The table lists the lattice parameter a and density of 15 crystals with the zinc-blende structure. All values were calculated with PET-MAD-S 1.6 in UPET.

\begin{tabular}{lrr}
\hline
crystal & a (Å) & density (g/cm³) \\
\hline
TiGe & 5.8095 & 4.08 \\
ZrSi & 6.0273 & 3.62 \\
GeC & 4.5687 & 5.90 \\
TaN & 4.7290 & 12.24 \\
PbTe & 7.2743 & 5.78 \\
BeS & 4.8693 & 2.36 \\
PtGe & 5.5666 & 10.31 \\
NaF & 5.0745 & 2.13 \\
PtSe & 5.6391 & 10.15 \\
InTe & 6.9195 & 4.86 \\
ScN & 4.8678 & 3.40 \\
TaGe & 5.8124 & 8.58 \\
TcN & 4.5659 & 7.81 \\
HfN & 4.8953 & 10.90 \\
FeN & 4.1893 & 6.31 \\
\hline
\end{tabular}

Sorting these crystals by lattice parameter a gives no clear pattern in the density.